# The shear modulus, minimum optical phonon frequency, linear thermal expansion coefficient at 300 K and formation energy of crystals of space group Cmcm

The table below lists the shear modulus, minimum optical phonon frequency, linear thermal expansion coefficient at 300 K and formation energy of 8 crystals of space group Cmcm, all of which were calculated with PET-OMAD-S in UPET.

\begin{tabular}{lrrrr}
\hline
crystal & shear modulus (GPa) & min. optical phonon at Γ (cm⁻¹) & linear thermal expansion at 300 K (×10⁻⁶/K) & formation energy (eV/atom) \\
\hline
BaSn & 11.86 & 50.33 & 16.19 & -0.73 \\
BaPd & 13.90 & 63.88 & 19.04 & -0.48 \\
YSi & 60.93 & 148.42 & 9.06 & -0.93 \\
ZrSi2 & 93.71 & 161.46 & 8.91 & -0.76 \\
TiAl2 & 64.19 & 171.96 & 11.68 & -0.36 \\
AlMoB & 141.38 & 180.27 & 7.24 & -0.48 \\
ScSi & 69.78 & 189.89 & 9.28 & -0.91 \\
TiSi2 & 99.31 & 194.98 & 9.52 & -0.67 \\
\hline
\end{tabular}

The minimum optical phonon frequency ranges from 50.33 cm⁻¹ for BaSn, which has the lowest minimum optical phonon frequency, up to 194.98 cm⁻¹ for TiSi2, which has the highest minimum optical phonon frequency. Crystals with a higher shear modulus tend to have a higher minimum optical phonon frequency as well, although this is a general tendency and not a strict rule. One exception can be seen when comparing ZrSi2 with TiAl2. Although ZrSi2 has the higher shear modulus (93.71 GPa against 64.19 GPa), its minimum optical phonon frequency of 161.46 cm⁻¹ is lower than that of TiAl2, which is 171.96 cm⁻¹. Taking only the 4 crystals that contain silicon, the mean minimum optical phonon frequency is 173.69 cm⁻¹, while for the remaining crystals it is 116.61 cm⁻¹.